Table of crystals that contain gallium with their formation energy, effective electron mass and maximum zone-centre phonon frequency without LO shift

This covers 10 crystals that contain gallium. The formation energy, effective electron mass and maximum zone-centre phonon frequency without LO shift in the table were all obtained from r2SCAN+D3(BJ) calculations in GPAW.

```
crystal,formation energy (eV/atom),electron mass (mₑ),"max. phonon at Γ, no LO shift (cm⁻¹)"
GaS (P6_3/mmc),-0.837,0.551,378.69
GaInS2 (P-6m2),-0.775,0.196,350.98
Ga2SeS (R3m),-0.752,0.402,349.09
GaSe (P-6m2),-0.688,0.144,319.11
GaIn3Se4 (P3m1),-0.655,0.123,267.27
GaInSe2 (R3m),-0.653,0.127,274.93
AlGaInP3 (P3m1),-0.508,0.158,447.77
GaIn3Te4 (P3m1),-0.432,0.109,246.62
GaBP2 (P-4m2),-0.259,0.256,687.09
Ga2CS (R3m),-0.182,0.329,663.60
```

At the top end for maximum zone-centre phonon frequency without LO shift is GaBP2 with 687.09 cm⁻¹. At the bottom is GaIn3Te4 with 246.62 cm⁻¹. Going up in effective electron mass, the maximum zone-centre phonon frequency without LO shift mostly goes up as well: a larger effective electron mass tends to come with a higher maximum zone-centre phonon frequency without LO shift. A case that breaks the pattern is GaS. Its effective electron mass is larger than that of GaBP2 (0.551 mₑ vs. 0.256 mₑ), and still its maximum zone-centre phonon frequency without LO shift is lower, 378.69 cm⁻¹ against 687.09 cm⁻¹ for GaBP2. Likewise for Ga2SeS and AlGaInP3, the effective electron mass is larger for Ga2SeS (0.402 mₑ, compared with 0.158 mₑ for AlGaInP3), and still the maximum zone-centre phonon frequency without LO shift of Ga2SeS is lower (349.09 cm⁻¹, compared with 447.77 cm⁻¹). For the 5 crystals that contain indium, the mean maximum zone-centre phonon frequency without LO shift is 317.51 cm⁻¹. For all the others it is 479.52 cm⁻¹.